**Calculated elastic constant C44 and Debye temperature for crystals of two elements**

For 8 crystals of two elements we have calculated the elastic constant C44 and Debye temperature with PET-OMAD-S, and the runs were done in UPET. The results are tabulated below.

| crystal | C44 (GPa) | elastic Debye temperature (K) |
|---|---|---|
| SiSn2 (I4_1/amd) | 15 | 229.7 |
| YNb (WC type) | 20 | 169.6 |
| PtSi2 (fluorite) | 27 | 220.8 |
| InF3 (R-3c) | 34 | 273.3 |
| Si13Sn (R3) | 41 | 489.8 |
| GaRh (P2_13) | 53 | 323.9 |
| Ta2Be (I4/mcm) | 119 | 358.5 |
| WSi2 (I4/mmm) | 168 | 570.1 |

- Debye temperature runs from 169.6 K for YNb up to 570.1 K for WSi2.
- Debye temperature and elastic constant C44 broadly go together here: a higher Debye temperature usually comes with a higher elastic constant C44.
- Compare SiSn2 and YNb. Although SiSn2 has the higher Debye temperature (229.7 K, with 169.6 K for YNb), its elastic constant C44 is lower, at 15 GPa against 20 GPa.